Calculated maximum zone-centre phonon frequency without LO shift and elastic constant C44 for crystals of space group R3m

Using UPET 0.3.1 at the PET-OMat-S level, we calculated the maximum zone-centre phonon frequency without LO shift and elastic constant C44 of 11 crystals of space group R3m. The values are listed below. Whether all of these crystals can be made is not something this type of calculation can answer, and some exist only on paper.

```
crystal	max. phonon at Γ, no LO shift (cm⁻¹)	C44 (GPa)
HfTaNb2C4	668.44	200.42
B4SbAsP2	771.45	103.90
AlBSbN	804.44	37.41
AlCu2Pt	279.91	27.20
V2NiMoSi2	392.87	27.16
Mg5SeS4	395.71	15.57
Cd4HgS5	280.49	15.31
Cd5TeSe2S2	267.69	13.57
Zn2AuIrGe2	184.23	12.69
In4AuSb5	163.55	5.72
Y4CdAs4S	306.61	4.32
```

At the top of the range for elastic constant C44 is HfTaNb2C4, with 200.42 GPa. At the bottom is Y4CdAs4S, with 4.32 GPa. There is a general tendency for the elastic constant C44 to rise with the maximum zone-centre phonon frequency without LO shift: a higher maximum zone-centre phonon frequency without LO shift mostly goes with a higher elastic constant C44. Y4CdAs4S and Cd5TeSe2S2 go against this tendency. The maximum zone-centre phonon frequency without LO shift is higher for Y4CdAs4S (306.61 cm⁻¹) than for Cd5TeSe2S2 (267.69 cm⁻¹), whereas the elastic constant C44 of Y4CdAs4S, 4.32 GPa, is lower than that of Cd5TeSe2S2, 13.57 GPa.